Crystals that contain calcium compared by elastic constant C11, mean nearest-neighbour distance and elastic constant C12

Here we turn to 8 crystals that contain calcium. Their elastic constant C11, mean nearest-neighbour distance and elastic constant C12, as calculated with PET-MAD-S 1.6 in UPET 0.3.1, are listed in the table that follows. The column for the mean atomic mass requires no calculation, as it is given by the formula of each crystal.

| crystal | structure | C11 (GPa) | mean nearest-neighbour distance (Å) | C12 (GPa) | mean atomic mass (u) |
|---|---|---|---|---|---|
| CaSnO3 | cubic perovskite | 338 | 2.18 | 78.66 | 41.36 |
| BaCaW2O8 | I-4 | 120 | 1.92 | 62.79 | 56.09 |
| Ca2Si3B | R32 | 139 | 2.35 | 51.03 | 29.20 |
| CaClF | P4/nmm | 103 | 2.55 | 33.97 | 31.51 |
| CaMgBiF | P4/nmm | 95 | 2.66 | 21.56 | 73.09 |
| CaTe | rock salt | 89 | 3.19 | 16.06 | 83.84 |
| Ca4Li2CdHg | R-3m | 52 | 3.29 | 15.27 | 60.90 |
| Ca4SnBi | P4mm | 53 | 3.20 | 8.51 | 81.33 |

The table suggests that the elastic constant C11 generally follows the elastic constant C12: crystals whose elastic constant C12 is higher mostly have an elastic constant C11 that is higher too. Looking closely, BaCaW2O8 and Ca2Si3B do not fit the pattern. The elastic constant C12 is 62.79 GPa for BaCaW2O8 and 51.03 GPa for Ca2Si3B, while the elastic constant C11 is 120 GPa for BaCaW2O8 and 139 GPa for Ca2Si3B, so the elastic constant C11 of BaCaW2O8 is lower. The elastic constant C11 ranges from 52 GPa for Ca4Li2CdHg up to 338 GPa for CaSnO3.